For 19 nickel-doped crystals that contain silicon we calculated the change in volume per atom and distance to the site's neighbours with PET-OMat-S, using UPET 0.3.1, and the results are collected in the following table.

| crystal | crystal structure | defect | change in volume (%) | mean distance to neighbours (Å) |
|---|---|---|---|---|
| Ti4Si3Ge | Fmmm | Ni-doped, cell of 32 atoms | -2.284 | 2.70 |
| CdSiP2 | I-42d | Ni-doped, cell of 40 atoms | -2.270 | 2.27 |
| PdPt3Si4 | Pm | Ni-doped, cell of 32 atoms | -1.187 | 2.62 |
| PdPt5Si3 | C2 | Ni-doped, cell of 36 atoms | -0.794 | 2.67 |
| LaFeSi | P4/nmm | Ni-doped, cell of 24 atoms | -0.733 | 2.37 |
| LuRu2Si2 | I4/mmm | Ni-doped, cell of 25 atoms | -0.513 | 2.42 |
| RuSi | P2_13 | Ni-doped, cell of 64 atoms | -0.479 | 2.67 |
| CaSi2 | R-3m | Ni-doped, −1.2% biaxial strain in the (0001) plane, cell of 48 atoms | -0.396 | 2.25 |
| Ca2MnFeSi2 | P-4m2 | Ni-doped, cell of 24 atoms | -0.361 | 2.41 |
| Zr2Hf2Si4Se3S | I4mm | Ni-doped, cell of 48 atoms | -0.357 | 2.65 |
| Ta2Si | I4/mcm | Ni-doped, cell of 24 atoms | -0.332 | 2.60 |
| W3MoSi8 | Pmmm | Ni-doped, cell of 24 atoms | -0.210 | 2.60 |
| WSiGe | I4mm | Ni-doped, cell of 27 atoms | -0.191 | 2.67 |
| Ti2Si3Ge | C222 | Ni-doped, cell of 24 atoms | -0.124 | 2.83 |
| LaCoCuSi2 | I-4m2 | Ni-doped, cell of 25 atoms | 0.054 | 2.40 |
| ZrCo2Si2 | I4/mmm | Ni-doped, cell of 25 atoms | 0.082 | 2.27 |
| CoSi | CsCl type | Ni-doped, cell of 32 atoms | 0.083 | 2.42 |
| Co3Ru2Si5 | P4/mmm | Ni-doped, cell of 40 atoms | 0.166 | 2.61 |
| FeSi | CsCl type | Ni-doped, cell of 32 atoms | 0.588 | 2.41 |

Sorting by distance to the site's neighbours leaves the change in volume per atom without a clear pattern. Ni-doped Ti2Si3Ge has the largest distance to the site's neighbours here, 2.83 Å, while Ni-doped CaSi2 has the smallest distance to the site's neighbours, 2.25 Å.

The mean distance to the site's neighbours is 2.73 Å for the 3 crystals that contain germanium and 2.48 Å for those that do not. A similar distance to the site's neighbours does not mean a similar change in volume per atom: Ni-doped PdPt3Si4 has 2.62 Å and Ni-doped Co3Ru2Si5 has 2.61 Å, but their changes in volume per atom are -1.187 % and 0.166 %.